Calculated values of formation energy, density of states near the Fermi level and volume per atom are given for 11 crystals that contain lithium. The calculations used PW91 in VASP. The mean atomic mass is not a calculated result but follows from the formula.

| crystal | mean atomic mass (u) | formation energy (eV/atom) | DOS within 0.2 eV of the Fermi level (states/eV per atom) | volume per atom (Å³) |
|---|---|---|---|---|
| Li2F (CdI2 type) | 11.0 | -1.90 | 0.14 | 12.21 |
| Li2Mg (cubic Laves) | 12.7 | -0.01 | 0.53 | 19.99 |
| Li2Zn (R3m) | 26.4 | -0.07 | 0.40 | 16.76 |
| Li2Pd (R3m) | 40.1 | -0.31 | 0.33 | 15.79 |
| Li2Ag (R3m) | 40.6 | -0.11 | 0.36 | 17.57 |
| CaLiZn2 (F-43m) | 44.4 | -0.17 | 0.60 | 19.30 |
| Li2Au (R3m) | 70.3 | -0.28 | 0.35 | 17.51 |
| CaLiSn2 (F-43m) | 71.1 | -0.29 | 0.47 | 26.59 |
| CaLiPb2 (F-43m) | 115.4 | -0.28 | 0.45 | 28.99 |
| LiPt3B (P6/mmm) | 120.6 | -0.50 | 0.31 | 14.69 |
| LiMgPt4 (P-6) | 135.3 | -0.56 | 0.49 | 15.29 |

The density of states near the Fermi level of CaLiZn2 is the highest in the table, at 0.60 states/eV per atom, and that of Li2F the lowest, at 0.14 states/eV per atom. As a tendency, a higher density of states near the Fermi level goes with a larger volume per atom. LiMgPt4 and Li2Ag run against this: LiMgPt4 has the higher density of states near the Fermi level (0.49 states/eV per atom against 0.36 states/eV per atom), yet its volume per atom is smaller, 15.29 Å³ against 17.57 Å³. The 3 crystals that contain calcium have a mean density of states near the Fermi level of 0.51 states/eV per atom, against 0.36 states/eV per atom for the others.